### Tin-doped crystals that contain oxygen, calculated distance to the site's neighbours and substitution energy

The following values of distance to the site's neighbours and substitution energy were calculated for 6 tin-doped crystals that contain oxygen with PBEsol, using the unnamed code.

| crystal | crystal structure | defect | mean distance to neighbours (Å) | substitution energy (eV) |
|---|---|---|---|---|
| PbO2 | Pa-3 | Sn-doped, cell of 48 atoms | 2.0964 | −2.340 |
| In2O3 | R-3c | Sn-doped, cell of 40 atoms | 2.1159 | 0.091 |
| GeO2 | Pbcn | Sn-doped, cell of 24 atoms | 2.0324 | 0.394 |
| Zn2CuAs2O8 | P-1 | Sn-doped, cell of 26 atoms | 1.9750 | 1.310 |
| NbVO5 | Cm | Sn-doped, cell of 28 atoms | 2.0411 | 5.920 |
| LaAlO3 | Imma | Sn-doped, cell of 40 atoms | 2.0080 | 7.156 |

At 2.1159 Å, the distance to the site's neighbours of Sn-doped In2O3 is the largest in the set. That of Sn-doped Zn2CuAs2O8, 1.9750 Å, is the smallest. Where the substitution energy is higher, the distance to the site's neighbours is usually smaller. Sn-doped In2O3 and Sn-doped PbO2 run against this tendency: Sn-doped In2O3 has the higher substitution energy (0.091 eV against −2.340 eV), yet its distance to the site's neighbours is larger (2.1159 Å against 2.0964 Å). All defects are neutral, and their energies refer to atoms exchanged with the pure elements.